A table of mean nearest-neighbour distance, ionisation energy, electron affinity and minimum direct gap for films with (110) faces

The following table gives 14 films with (110) faces together with their mean nearest-neighbour distance, ionisation energy, electron affinity and minimum direct gap, as obtained from PBE calculations run in SIESTA 5.4.2.

```
crystal,crystal structure,film,mean nearest-neighbour distance (Å),ionisation energy (eV),electron affinity (eV),minimum direct gap (eV)
LiAlF4(110),–,"9 Å, F at the surface",1.7395,9.538,3.04,6.6
Li3Al3Cl2F10(110),–,"9 Å, Cl at the surface",1.7958,7.969,2.73,5.2
Nb2O5(110),C2/m,3.7 Å,1.8557,6.508,4.13,2.5
CdS(110),zinc blende,14.6 Å,2.5384,5.896,4.32,1.6
Zn5Se2S3(110),–,"10 Å, Se at the surface",2.3396,5.667,3.51,2.2
AlP(110),–,"8 Å, P at the surface",2.3612,5.599,4.19,1.8
TiSnSe4(110),Imma,5.3 Å,2.5320,5.465,5.16,0.5
InN(110),zinc blende,3.5 Å,2.0988,5.404,4.10,1.4
ZnTe(110),zinc blende,15.3 Å,2.6808,5.242,3.70,1.5
AlCuTe2(110),I-42d,10.8 Å,2.6090,4.951,3.93,1.3
Mg2CdO3(110),I4/mmm,4.4 Å,2.1432,4.503,3.08,2.0
AlN(110),rock salt,8.6 Å,1.9604,4.455,3.49,1.0
InBi(110),zinc blende,9.7 Å,2.9649,3.965,3.74,0.2
BaTe(110),rock salt,14.7 Å,3.4400,3.696,1.74,2.0
```

Crystals with a higher ionisation energy tend to have a smaller mean nearest-neighbour distance, although the trend is not strict. CdS(110) and AlN(110) are an example that does not fit. Although the ionisation energy of CdS(110) is higher (5.896 eV, versus 4.455 eV for AlN(110)), its mean nearest-neighbour distance is larger (2.5384 Å, versus 1.9604 Å). The mean nearest-neighbour distance is largest for BaTe(110) (3.4400 Å) and smallest for LiAlF4(110) (1.7395 Å).